Volume per atom and density of crystals with the zinc-blende structure that contain selenium

This table shows the volume per atom and density of 9 crystals with the zinc-blende structure that contain selenium. None of the values is measured: all were calculated in MACE 0.3.16 with MACE-MPA-0.

| crystal | volume per atom (Å³) | density (g/cm³) |
|---|---|---|
| PbSe | 40.44 | 5.9 |
| NiSe | 18.68 | 6.1 |
| AgSe | 27.73 | 5.6 |
| HgSe | 31.11 | 7.5 |
| BeSe | 17.77 | 4.1 |
| MgSe | 27.09 | 3.2 |
| CaSe | 36.53 | 2.7 |
| CdSe | 30.30 | 5.2 |
| ZnSe | 23.74 | 5.0 |

The volume per atom ranges from 17.77 Å³ for BeSe to 40.44 Å³ for PbSe. In this table the density and the volume per atom show no clear relation to each other.

Density is the mean atomic mass divided by the volume per atom. With the mass in u and the volume in Å³, multiplying this ratio by 1.6605 gives the density in g/cm³. A clear trend appears in BeSe 17.77 Å³, MgSe 27.09 Å³, CaSe 36.53 Å³, where only one element changes down a group: the volume per atom increases from each crystal to the next.